Lattice parameters a computed for a set of crystals of space group I-4m2 that contain arsenic

For this entry we calculated the lattice parameters a of 15 crystals of space group I-4m2 that contain arsenic, using PBE+D4 as implemented in CP2K. The mean atomic mass column is taken from the formula, not from any of the runs.

| crystal | a (Å) | mean atomic mass (u) |
|---|---|---|
| In3SbAs2 | 4.443 | 102.7 |
| In5SbAs4 | 4.405 | 99.6 |
| GaIn2SbAs2 | 4.334 | 95.2 |
| GaIn2As3 | 4.225 | 87.4 |
| Ga3SbAs2 | 4.130 | 80.1 |
| GaIn2As2P | 4.173 | 80.0 |
| In5AsP4 | 4.213 | 77.3 |
| GaIn2As2N | 3.979 | 77.2 |
| AlGa2SbAs2 | 4.133 | 73.0 |
| Al3Ga2As5 | 4.015 | 59.5 |
| Al3SbAs2 | 4.131 | 58.8 |
| AlGa2As2P | 3.960 | 57.9 |
| Ga3AsP2 | 3.908 | 57.7 |
| AlGa2As2N | 3.757 | 55.0 |
| Al3AsP2 | 3.909 | 36.3 |

Of all the entries, In3SbAs2 has the largest lattice parameter a, at 4.443 Å, and AlGa2As2N has the smallest, at 3.757 Å. Where the mean atomic mass is higher, the lattice parameter a is usually larger too. Take GaIn2As2N (mean atomic mass 77.2 u, lattice parameter a 3.979 Å) and Al3SbAs2 (mean atomic mass 58.8 u, lattice parameter a 4.131 Å). The first has the higher mean atomic mass, but its lattice parameter a is smaller, which goes against the trend. Do not expect a clean trend down the group here: in Al3SbAs2 4.131 Å, Ga3SbAs2 4.130 Å, In3SbAs2 4.443 Å the lattice parameter a neither rises nor falls throughout.